Each row of the table is one of 10 crystals that contain palladium, and the columns give the elastic constant C33, elastic constant C12 and formation energy. These numbers were not measured but calculated, with PET-OMat-S in UPET.

```
crystal     structure  C33 (GPa)  C12 (GPa)  formation energy (eV/atom)
Co6Pd           P-3m1      319.4      124.7                       0.048
Co3Pd           P-3m1      302.7      136.3                       0.071
InPd4           P-6m2      229.1      106.6                      -0.075
MnCoNi3Pd3      P-4m2      218.2      139.6                      -0.036
Co3Pd3Sb2        P4mm      211.1      108.9                      -0.116
Fe2Pd3         I4/mmm      182.5      183.1                      -0.030
Mn2PdPt        P4/mmm      153.4      151.9                      -0.289
Sc2Pd2Pb       P4/mbm      139.2       81.1                      -0.765
Hg2Pd          P4/mmm      115.3       24.2                      -0.136
Au7Pd2Sn3        P3m1      109.2      101.7                      -0.154
```

Among these crystals, the formation energy is highest for Co3Pd, where it reaches 0.071 eV/atom. It is lowest for Sc2Pd2Pb, at -0.765 eV/atom. There is a tendency in the table: where the elastic constant C33 is higher, the formation energy is usually higher as well. It is a tendency, not a strict law, so some crystals may not follow it. One exception is given by InPd4 and Fe2Pd3, with values of elastic constant C33 of 229.1 GPa and 182.5 GPa and values of formation energy of -0.075 eV/atom and -0.030 eV/atom. Here the crystal with the higher elastic constant C33, InPd4, has the lower formation energy. On average, the formation energy is -0.008 eV/atom for the 4 crystals that contain cobalt and -0.241 eV/atom for all the others.